I ran PW91 calculations in FLEUR for 9 crystals of two elements, and the table gives their densities of states near the Fermi level. The geometries come from a prior relaxation carried out with PBE+D3(BJ). The mean atomic mass in the table is not a result of the calculations. It follows from the formula of each crystal.

\begin{tabular}{lrr}
\hline
crystal & DOS within 0.2 eV of the Fermi level (states/eV per atom) & mean atomic mass (u) \\
\hline
NbSe2 (P6\_3/mmc) & 0.92 & 83.62 \\
TaSe2 (P6\_3/mmc) & 0.82 & 112.96 \\
PtTe (R-3m) & 0.48 & 161.34 \\
PtTe2 (CdI2 type) & 0.43 & 150.09 \\
Pt3Te2 (I4/mmm) & 0.41 & 168.09 \\
ZrTe2 (CdI2 type) & 0.34 & 115.47 \\
HfTe2 (CdI2 type) & 0.30 & 144.56 \\
PtSe2 (CdI2 type) & 0.24 & 117.67 \\
TiS2 (CdI2 type) & 0.18 & 37.33 \\
\hline
\end{tabular}

The highest density of states near the Fermi level in the table belongs to NbSe2 (0.92 states/eV per atom), the lowest to TiS2 (0.18 states/eV per atom). Knowing the mean atomic mass of a crystal in this set says little about its density of states near the Fermi level. I split the table into the 3 crystals that contain selenium and the others. The mean density of states near the Fermi level is 0.66 states/eV per atom in the first group and 0.36 states/eV per atom in the second.